### The mean nearest-neighbour distance and density of crystals that contain tungsten

Here are 15 crystals that contain tungsten with their mean nearest-neighbour distance and density. None of these numbers were measured. They come from PET-OMat-S calculations run in UPET. No calculation went into the mean atomic mass. The formula determines it.

| crystal | structure | mean atomic mass (u) | mean nearest-neighbour distance (Å) | density (g/cm³) |
|---|---|---|---|---|
| WSiSn2O8 | R3m | 48 | 1.78 | 2.93 |
| CrW3O12 | Cm | 50 | 1.82 | 5.84 |
| Al5InWO12 | P1 | 33 | 1.90 | 5.48 |
| Cu2PtWO6 | R-3 | 60 | 1.97 | 9.11 |
| HfVWC3 | P-3m1 | 75 | 2.18 | 11.68 |
| ZrWS8 | P422 | 53 | 2.24 | 4.64 |
| NbWSiC | Pmm2 | 79 | 2.32 | 9.53 |
| HfFe4W | P6_3mc | 98 | 2.51 | 12.48 |
| TiWSi2Ge2 | C2 | 72 | 2.56 | 8.12 |
| WAs2 | C2/m | 111 | 2.57 | 10.64 |
| CuW | P4/nmm | 124 | 2.59 | 14.34 |
| WMoSi4 | Pmmn | 65 | 2.61 | 7.96 |
| HfW2Si6 | C2/m | 79 | 2.64 | 9.08 |
| NbW3 | R-3m | 161 | 2.78 | 16.11 |
| AlWSb | I4mm | 111 | 2.79 | 10.57 |

The mean atomic mass and the density tend to rise together. Where the mean atomic mass is higher, the density is usually higher too. The tendency does not hold for TiWSi2Ge2 and Cu2PtWO6. With 72 u against 60 u, TiWSi2Ge2 has the higher mean atomic mass, but with 8.12 g/cm³ against 9.11 g/cm³, its density is lower. In TiWSi2Ge2, the atoms are heavier than in Cu2PtWO6. On that basis alone, TiWSi2Ge2 would be the denser material. But its atoms spread out over 14.76 Å³ each, against 10.97 Å³ in Cu2PtWO6. So TiWSi2Ge2 is less dense. At the top for density stands NbW3, with 16.11 g/cm³. At the bottom stands WSiSn2O8, with 2.93 g/cm³.